Using SIESTA with optB88-vdW, we computed the density and net spin moment per atom of 8 crystals that contain manganese. The results are listed in the table.

```
crystal             density (g/cm³)  net moment per atom (μB)
NaMn2InS4 (I-42m)             3.286                     0.000
NaMn2InSe4 (I-42m)            4.227                     0.000
MnCdSeS (Cm)                  4.494                     1.250
NaMn2InTe4 (I-42m)            4.569                     0.000
MnCu3Se2S2 (Cmm2)             4.707                     0.251
MnZn (CsCl type)              7.615                     1.404
MnNi (CsCl type)              7.637                     2.173
MnPd (CsCl type)              8.851                     2.198
```

I found that a higher density usually went together with a larger net spin moment per atom. An exception to this was NaMn2InTe4: its density (4.569 g/cm³) was higher than that of MnCdSeS (4.494 g/cm³), but its net spin moment per atom (0.000 μB) was smaller than that of MnCdSeS (1.250 μB). MnCdSeS and NaMn2InTe4 had almost the same density (4.494 g/cm³ and 4.569 g/cm³), but their net spin moment per atom differed clearly, at 1.250 μB and 0.000 μB. For the 3 crystals that contain indium, the mean net spin moment per atom came to 0.000 μB, compared with 1.455 μB for all the others.